**Computed maximum shift of a host atom, outward shift of the neighbours, defect formation energy and density of states near the Fermi level for a set of antimony vacancies**

Calculated values (r2SCAN, the unnamed code) of the maximum shift of a host atom, outward shift of the neighbours, defect formation energy and density of states near the Fermi level for 11 antimony vacancies follow.

| crystal | crystal structure | defect | max. shift of a host atom (Å) | mean outward shift of neighbours (Å) | defect formation energy (eV) | DOS within 0.4 eV of the Fermi level (states/eV per atom) |
|---|---|---|---|---|---|---|
| LaSb | rock salt | Sb vacancy, cell of 31 atoms | 0.1 | 0.07 | 3.57 | 0.30 |
| La5Sb3 | P6_3/mcm | Sb vacancy, cell of 31 atoms | 0.1 | 0.03 | 4.37 | 1.03 |
| NiSbSe | P2_13 | Sb vacancy, cell of 23 atoms | 0.1 | 0.09 | 1.56 | 0.52 |
| LaPd2Sb2 | P4/nmm | Sb vacancy (4-fold site), cell of 29 atoms | 0.2 | −0.01 | 1.10 | 0.43 |
| Th2SbN2 | I4/mmm | Sb vacancy, −2% biaxial strain in the (001) plane, cell of 24 atoms | 0.2 | −0.04 | 1.25 | 0.22 |
| Cu2Sb | P4/nmm | Sb vacancy, cell of 23 atoms | 0.2 | 0.00 | 1.68 | 0.30 |
| NiSb2 | Pnnm | Sb vacancy, cell of 23 atoms | 0.2 | 0.08 | 1.61 | 0.44 |
| Pa3Sb4 | I-43d | Sb vacancy, cell of 27 atoms | 0.3 | 0.04 | 2.99 | 2.48 |
| GaIn2Sb3 | P3m1 | Sb vacancy (next to 1 Ga and 3 In), cell of 23 atoms | 0.4 | −0.22 | 2.42 | 0.12 |
| SnSb2Te2S2 | R-3m | Sb vacancy, cell of 27 atoms | 0.5 | −0.26 | −0.23 | 0.36 |
| Sr3Zn4Sb4 | Immm | Sb vacancy (6-fold site), cell of 32 atoms | 2.1 | −0.78 | −1.16 | 0.21 |

Of all entries, the Sb vacancy in Pa3Sb4 has the highest density of states near the Fermi level, at 2.48 states/eV per atom, and the Sb vacancy in GaIn2Sb3 the lowest, at 0.12 states/eV per atom. The tendency is clear but not strict: a higher density of states near the Fermi level usually means a larger outward shift of the neighbours. Compare the Sb vacancy in LaPd2Sb2 with the Sb vacancy in LaSb: density of states near the Fermi level 0.43 states/eV per atom against 0.30 states/eV per atom, outward shift of the neighbours −0.01 Å against 0.07 Å. The density of states near the Fermi level of the Sb vacancy in LaPd2Sb2 is higher, yet its outward shift of the neighbours is smaller. Convention: defects are neutral, and the reference for added or removed atoms is the pure elements.